Data set of density of states near the Fermi level and Fermi velocity for crystals that contain ruthenium

The density of states near the Fermi level and Fermi velocity given here for 8 crystals that contain ruthenium were obtained by calculation, using WC as implemented in Elk 10.4.9. The calculations use structures that had first been relaxed with PBE. Please keep in mind that the mean atomic mass follows from the formula alone and did not come out of the calculations.

\begin{tabular}{lrrrr}
\hline
crystal & structure & DOS within 0.2 eV of the Fermi level (states/eV per atom) & mean atomic mass (u) & mean Fermi velocity (×10⁵ m/s) \\
\hline
TiRu & CsCl type & 0.266 & 74.5 & 6.62 \\
NiRuGe2 & P4/mmm & 0.563 & 76.3 & 3.93 \\
RuSi2 & fluorite & 0.772 & 52.4 & 5.38 \\
RhRu3 & P-6m2 & 0.896 & 101.5 & 5.20 \\
IrRu & P4/mmm & 0.939 & 146.6 & 6.71 \\
NiRu & P4/mmm & 1.419 & 79.9 & 3.57 \\
CuRu & P4/mmm & 1.442 & 82.3 & 3.61 \\
VRu & CsCl type & 1.632 & 76.0 & 2.96 \\
\hline
\end{tabular}

The Fermi velocity ranges from 2.96 ×10⁵ m/s for VRu to 6.71 ×10⁵ m/s for IrRu. The Fermi velocity and the density of states near the Fermi level tend to run in opposite directions here: a higher Fermi velocity usually comes with a lower density of states near the Fermi level. Compare IrRu with NiRuGe2. Although IrRu has the higher Fermi velocity (6.71 ×10⁵ m/s, against 3.93 ×10⁵ m/s for NiRuGe2), its density of states near the Fermi level of 0.939 states/eV per atom is higher than the 0.563 states/eV per atom of NiRuGe2. The Fermi velocity hardly separates TiRu (6.62 ×10⁵ m/s) from IrRu (6.71 ×10⁵ m/s), whereas the density of states near the Fermi level does: 0.266 states/eV per atom for TiRu and 0.939 states/eV per atom for IrRu.